Films with (110) faces: density of states near the Fermi level and maximum atomic spin moment

This entry collects density of states near the Fermi level and maximum atomic spin moment for 10 films with (110) faces. None of the values is measured: I calculated all of them in SIESTA 5.4.2 with PBEsol.

<table>
<tr><th>crystal</th><th>crystal structure</th><th>film</th><th>DOS within 0.2 eV of the Fermi level (states/eV per atom)</th><th>max. spin moment of an atom (μB)</th></tr>
<tr><td>VFe(110)</td><td>CsCl type</td><td>8.0 Å</td><td>1.0</td><td>0.6</td></tr>
<tr><td>CoPt(110)</td><td>–</td><td>8 Å, Co at the surface</td><td>1.5</td><td>2.0</td></tr>
<tr><td>Mn2FeO3(110)</td><td>–</td><td>9 Å, Fe at the surface</td><td>0.7</td><td>4.2</td></tr>
<tr><td>FeNi2Pt(110)</td><td>Pmmm</td><td>6.3 Å</td><td>1.0</td><td>3.1</td></tr>
<tr><td>Fe2NiPt(110)</td><td>Pmmm</td><td>8.5 Å</td><td>0.9</td><td>2.9</td></tr>
<tr><td>NiCu(110)</td><td>P4/nmm</td><td>5.3 Å</td><td>1.3</td><td>0.6</td></tr>
<tr><td>MnFe2Ni3(110)</td><td>Pmmm</td><td>8.1 Å</td><td>0.9</td><td>3.7</td></tr>
<tr><td>MnFe3(110)</td><td>P4/mmm</td><td>3.9 Å</td><td>1.1</td><td>4.1</td></tr>
<tr><td>MnPtAs(110)</td><td>half-Heusler</td><td>8.4 Å</td><td>0.4</td><td>4.2</td></tr>
<tr><td>GaFe3(110)</td><td>Fm-3m</td><td>8.0 Å</td><td>0.9</td><td>2.6</td></tr>
</table>

I see a general tendency for the density of states near the Fermi level to be lower in crystals whose maximum atomic spin moment is larger. MnFe3(110) has a larger maximum atomic spin moment than GaFe3(110) (4.1 μB against 2.6 μB), yet its density of states near the Fermi level is higher: 1.1 states/eV per atom against 0.9 states/eV per atom.

Among the crystals that contain manganese, 4 in all, the density of states near the Fermi level averages 0.8 states/eV per atom. The remaining crystals average 1.1 states/eV per atom. The density of states near the Fermi level ranges from 0.4 states/eV per atom for MnPtAs(110) to 1.5 states/eV per atom for CoPt(110).